# Crystals of space group Pmmm: calculated formation energy and maximum atomic spin moment

The following table gives calculated values for the formation energy and maximum atomic spin moment of 19 crystals of space group Pmmm. The calculations were carried out in VASP 6.6.1 with PBE.

| crystal | formation energy (eV/atom) | max. spin moment of an atom (μB) |
|---|---|---|
| Ba2LaNi3O7 | -1.86 | 0.73 |
| Y3Ga10Fe | -0.45 | 1.42 |
| Y2Ni5Cu5 | -0.28 | 0.00 |
| Mn2AlGa | -0.22 | 2.46 |
| Zn4Ni2Ir11C6 | 0.48 | 0.62 |
| MgFeO2 | -1.77 | 3.40 |
| Mn2AuPd | -0.19 | 3.73 |
| HfTi2TaO8 | -3.04 | 0.26 |
| Cr3FeC4 | 0.20 | 1.63 |
| MnFeNiCu | 0.09 | 3.10 |
| V10CdFe2Sn3 | 0.05 | 2.02 |
| TiCrCN | -0.73 | 2.27 |
| Mn2CoNi | -0.04 | 2.52 |
| CaNiSO | -1.21 | 0.66 |
| Fe3Co4Ni5 | -0.05 | 2.77 |
| V12AlSn3 | -0.08 | 0.00 |
| CoCu7 | 0.06 | 1.51 |
| FeCoNiRe | 0.10 | 0.55 |
| CdCoO2 | -0.64 | 2.50 |

Knowing the formation energy of a crystal in this table does not allow a reliable guess at its maximum atomic spin moment. The formation energy ranges from -3.04 eV/atom for HfTi2TaO8 to 0.48 eV/atom for Zn4Ni2Ir11C6. It is useful to divide the table into two groups. For the 5 crystals that contain oxygen, the mean formation energy is -1.70 eV/atom. For the other crystals it is -0.08 eV/atom.